Here are defect formation energy, maximum shift of a host atom and density of states near the Fermi level for 10 germanium vacancies. Every value was calculated with PBEsol, using GPAW.

```
crystal      crystal structure                                                                               defect  defect formation energy (eV)  max. shift of a host atom (Å)  DOS within 0.4 eV of the Fermi level (states/eV per atom)
Ge2PbC3                   P3m1                                           Ge vacancy (site 1 of 2), cell of 23 atoms                          0.90                           0.26                                                      0.156
Ge3C                       R3m                                           Ge vacancy (next to 1 C), cell of 27 atoms                         -0.35                           0.53                                                      0.164
Si2GeC                      Pm                                           Ge vacancy (site 3 of 3), cell of 23 atoms                          1.03                           0.44                                                      0.171
SiGe7                       R3                                           Ge vacancy (site 2 of 3), cell of 31 atoms                          0.93                           1.18                                                      0.223
SiGe2Sn                    R3m                                 Ge vacancy (next to 3 Si and 1 Sn), cell of 27 atoms                          1.41                           2.18                                                      0.239
Ge5Sn                     P3m1                                           Ge vacancy (site 4 of 5), cell of 23 atoms                          2.23                           1.07                                                      0.245
Ge4Sn                     Imm2                                           Ge vacancy (site 5 of 5), cell of 29 atoms                          2.08                           0.56                                                      0.270
HfGe2                     Cmcm                                           Ge vacancy (6-fold site), cell of 29 atoms                          1.03                           0.37                                                      0.274
Ge7C                       R3m  Ge vacancy (site 1 of 3), −1.6% biaxial strain in the (111) plane, cell of 31 atoms                          1.39                           0.53                                                      0.280
Ta2W2Si5Ge3                 Pm                      Ge vacancy (next to 2 Ge, 3 Si, 2 Ta and 3 W), cell of 23 atoms                          2.55                           0.13                                                      0.387
```

- For the Ge vacancy in Ta2W2Si5Ge3 the maximum shift of a host atom is 0.13 Å, the smallest in the set, whereas the Ge vacancy in SiGe2Sn reaches 2.18 Å, the largest.
- No clear trend links maximum shift of a host atom to density of states near the Fermi level in this set.
- Averaged over the 3 crystals that contain tin, the maximum shift of a host atom is 1.27 Å, compared with 0.49 Å for the rest.

All defects here are neutral, with energies given for atoms exchanged with the pure elements.